### Crystals that contain oxygen, computed band gap on the k-point mesh and formation energy

Calculated band gap on the k-point mesh and formation energy for 10 crystals that contain oxygen follow. Method: PBE+U, program: VASP. A gap below 0.1 eV counts as zero.

| crystal | structure | gap on the k-point mesh (eV) | formation energy (eV/atom) |
|---|---|---|---|
| BaSr3VO6 | R-3c | 1.3 | −2.91 |
| Nb4Co3O12F2 | R-3m | 1.9 | −2.42 |
| MnFeP2O8 | Pmc2_1 | 1.2 | −2.39 |
| Mg2MnOsO6 | P2_1/c | 0.2 | −2.19 |
| Rb2CoC2O6 | Fdd2 | 2.5 | −1.91 |
| V2Fe7Pb4O17 | P1 | 1.7 | −1.71 |
| Mn2CdO5 | Cmcm | 0.0 | −1.60 |
| Co3Sn2O8 | P2_1/c | 0.0 | −1.55 |
| Mn2Ir2O7 | Fd-3m | 0.0 | −1.53 |
| Na3CoAg3O4 | P6_3mc | 0.0 | −0.87 |

A higher formation energy generally goes with a smaller band gap on the k-point mesh, though not in every case. An exception: Rb2CoC2O6 has a higher formation energy than BaSr3VO6 (−1.91 eV/atom, −2.91 eV/atom), while its band gap on the k-point mesh of 2.5 eV is larger than the 1.3 eV of BaSr3VO6. Averaged over the 4 crystals that contain manganese, band gap on the k-point mesh is 0.3 eV. Over the remaining crystals it is 1.2 eV.